Mean nearest-neighbour distance and density across crystals of three elements

The mean nearest-neighbour distance and density below were calculated for 11 crystals of three elements with PBE, using VASP 6.6.1.

| crystal | mean nearest-neighbour distance (Å) | density (g/cm³) |
|---|---|---|
| Ga2TeS (Pmn2_1) | 2.434 | 4.33 |
| B2SbN (Cm) | 1.701 | 5.10 |
| ZnSnO2 (P3m1) | 2.093 | 5.45 |
| Ba2TeO (R-3m) | 3.068 | 5.47 |
| Ti4ZnCd (Cmmm) | 2.819 | 5.89 |
| MnNi6Se8 (Fm-3m) | 2.480 | 6.89 |
| Zr5NbN6 (C2/m) | 2.265 | 7.36 |
| CoNiP (P-62m) | 2.223 | 7.59 |
| Pd6SiGe2 (P-6) | 2.503 | 9.87 |
| TaNb3N4 (Pm-3m) | 2.209 | 9.93 |
| Ta2AsP (Cm) | 2.555 | 11.59 |

No clear trend connects density with mean nearest-neighbour distance in this table. The mean nearest-neighbour distance ranges from 1.701 Å for B2SbN to 3.068 Å for Ba2TeO.